This table gives calculated values of the surface energy and mean nearest-neighbour distance for 7 films with (100) faces that contain silver, with every calculation done in UPET at the PET-MAD-S 1.6 level.

| crystal | crystal structure | film | surface energy (J/m²) | mean nearest-neighbour distance (Å) |
|---|---|---|---|---|
| Ag2S(100) | Cmcm | 4.7 Å | 0.30 | 2.3927 |
| Li4AgCl5(100) | I4/mmm | 5.6 Å | 0.41 | 2.5248 |
| Ag2HgSiTe4(100) | I-42m | 6.3 Å | 0.33 | 2.5723 |
| Cu2AgAuSn2(100) | I4mm | 6.2 Å | 0.86 | 2.6429 |
| Cu2AgSn(100) | Pmmn | 6.6 Å | 0.91 | 2.6485 |
| Ag(100) | C2/m | 7.3 Å | 1.11 | 2.8255 |
| Ag3Sn(100) | Pmmn | 9.6 Å | 0.72 | 2.9309 |

At 2.9309 Å, the mean nearest-neighbour distance of Ag3Sn(100) is the largest in the table, whereas Ag2S(100) has the smallest mean nearest-neighbour distance, with 2.3927 Å. Crystals with a higher surface energy tend to have a larger mean nearest-neighbour distance as well, although this is a general tendency and not a strict rule. An example that breaks the trend is Cu2AgSn(100), whose surface energy of 0.91 J/m² is higher than the 0.72 J/m² of Ag3Sn(100), but whose mean nearest-neighbour distance of 2.6485 Å is smaller than the 2.9309 Å of Ag3Sn(100).